Here are 11 point defects in crystals that contain palladium with their defect formation energy, maximum shift of a host atom and density of states near the Fermi level. Every value comes from an r2SCAN calculation in the unnamed code.

<table>
<tr><th>crystal</th><th>crystal structure</th><th>defect</th><th>defect formation energy (eV)</th><th>max. shift of a host atom (Å)</th><th>DOS within 0.4 eV of the Fermi level (states/eV per atom)</th></tr>
<tr><td>Y3Pd4</td><td>R-3</td><td>Pd-on-Y antisite, cell of 28 atoms</td><td>3.3</td><td>0.441</td><td>0.441</td></tr>
<tr><td>NbCuPd6</td><td>P4/mmm</td><td>Cu-on-Nb antisite, cell of 32 atoms</td><td>2.1</td><td>0.013</td><td>0.838</td></tr>
<tr><td>LuInPd</td><td>P-62m</td><td>Pd vacancy (next to 6 In and 3 Lu), cell of 26 atoms</td><td>1.5</td><td>0.313</td><td>0.532</td></tr>
<tr><td>TiPd5Si</td><td>P4/mmm</td><td>Pd interstitial, cell of 29 atoms</td><td>1.4</td><td>0.171</td><td>0.331</td></tr>
<tr><td>PdTe2</td><td>CdI2 type</td><td>Te vacancy, cell of 26 atoms</td><td>1.4</td><td>0.202</td><td>0.487</td></tr>
<tr><td>Pd5GeSn</td><td>P4/mmm</td><td>Pd vacancy (12-fold site), cell of 27 atoms</td><td>1.2</td><td>0.041</td><td>0.247</td></tr>
<tr><td>LaGa3Pd2</td><td>P6/mmm</td><td>Ga-on-Pd antisite, cell of 36 atoms</td><td>1.1</td><td>0.049</td><td>0.356</td></tr>
<tr><td>MnPd2</td><td>Pnma</td><td>Pd vacancy (site 2 of 2), cell of 23 atoms</td><td>1.0</td><td>0.082</td><td>0.347</td></tr>
<tr><td>Pd2Si</td><td>Pnma</td><td>Pd-on-Si antisite, cell of 24 atoms</td><td>0.3</td><td>0.644</td><td>0.282</td></tr>
<tr><td>LaPd2Sb2</td><td>P4/nmm</td><td>O interstitial, cell of 31 atoms</td><td>-1.7</td><td>0.430</td><td>0.402</td></tr>
<tr><td>Hf2Pd</td><td>antifluorite</td><td>O interstitial, cell of 25 atoms</td><td>-3.3</td><td>0.141</td><td>1.109</td></tr>
</table>

The O interstitial in Hf2Pd has the highest density of states near the Fermi level in the table, 1.109 states/eV per atom, while the Pd vacancy in Pd5GeSn has the lowest, 0.247 states/eV per atom. Plot density of states near the Fermi level against defect formation energy for this set and you get a scatter without an obvious trend. All defects here are neutral. Their energies are for atoms exchanged with the pure elements.